The following table presents calculated values of the surface energy, mean nearest-neighbour distance and ionisation energy for 14 films with (001) faces. The calculations were performed in Quantum ESPRESSO with PBEsol.

```json
[
  {"crystal": "ScAlN2(001)", "crystal structure": "I4_1/amd", "film": "8.4 Å", "surface energy (J/m²)": 1.55, "mean nearest-neighbour distance (Å)": 2.05, "ionisation energy (eV)": 3.9},
  {"crystal": "Cu2S(001)", "crystal structure": "P4_32_12", "film": "5.2 Å", "surface energy (J/m²)": 0.61, "mean nearest-neighbour distance (Å)": 2.16, "ionisation energy (eV)": 4.7},
  {"crystal": "LiBr(001)", "crystal structure": "rock salt", "film": "8.1 Å", "surface energy (J/m²)": 0.16, "mean nearest-neighbour distance (Å)": 2.64, "ionisation energy (eV)": 6.6},
  {"crystal": "Cd2P3I(001)", "crystal structure": "C2/c", "film": "7.4 Å", "surface energy (J/m²)": 0.69, "mean nearest-neighbour distance (Å)": 2.46, "ionisation energy (eV)": 4.8},
  {"crystal": "RbAuTe(001)", "crystal structure": "Pmma", "film": "14.4 Å", "surface energy (J/m²)": 0.10, "mean nearest-neighbour distance (Å)": 2.96, "ionisation energy (eV)": 3.6},
  {"crystal": "CaSe(001)", "crystal structure": "rock salt", "film": "14.7 Å", "surface energy (J/m²)": 0.43, "mean nearest-neighbour distance (Å)": 2.90, "ionisation energy (eV)": 4.8},
  {"crystal": "Li4NF(001)", "crystal structure": "I4_1/a", "film": "7.4 Å", "surface energy (J/m²)": 0.78, "mean nearest-neighbour distance (Å)": 1.89, "ionisation energy (eV)": 2.5},
  {"crystal": "LaNbO4(001)", "crystal structure": "I4_1/a", "film": "11.5 Å", "surface energy (J/m²)": 0.73, "mean nearest-neighbour distance (Å)": 1.95, "ionisation energy (eV)": 6.9},
  {"crystal": "MgS(001)", "crystal structure": "rock salt", "film": "12.9 Å", "surface energy (J/m²)": 0.49, "mean nearest-neighbour distance (Å)": 2.55, "ionisation energy (eV)": 5.5},
  {"crystal": "YNbO4(001)", "crystal structure": "P2_1", "film": "10.6 Å", "surface energy (J/m²)": 1.81, "mean nearest-neighbour distance (Å)": 2.01, "ionisation energy (eV)": 3.6},
  {"crystal": "ZrTiO4(001)", "crystal structure": "P2_1", "film": "10.2 Å", "surface energy (J/m²)": 2.52, "mean nearest-neighbour distance (Å)": 1.93, "ionisation energy (eV)": 4.1},
  {"crystal": "HfSO(001)", "crystal structure": "P2_13", "film": "5.6 Å", "surface energy (J/m²)": 1.39, "mean nearest-neighbour distance (Å)": 2.10, "ionisation energy (eV)": 5.7},
  {"crystal": "SrZnO2(001)", "crystal structure": "Pnma", "film": "5.6 Å", "surface energy (J/m²)": 0.89, "mean nearest-neighbour distance (Å)": 2.00, "ionisation energy (eV)": 5.5},
  {"crystal": "ZnSiO3(001)", "crystal structure": "C2/m", "film": "22.1 Å", "surface energy (J/m²)": 0.76, "mean nearest-neighbour distance (Å)": 1.77, "ionisation energy (eV)": 7.7}
]
```

Crystals with a larger mean nearest-neighbour distance tend to have a lower surface energy, although the relation is not strict. Compared with ZnSiO3(001), YNbO4(001) has the larger mean nearest-neighbour distance (2.01 Å against 1.77 Å) and nevertheless the higher surface energy (1.81 J/m² against 0.76 J/m²), contrary to the tendency. LaNbO4(001) and ZrTiO4(001) have nearly the same mean nearest-neighbour distance (1.95 Å and 1.93 Å), yet their surface energy differs clearly (0.73 J/m² against 2.52 J/m²).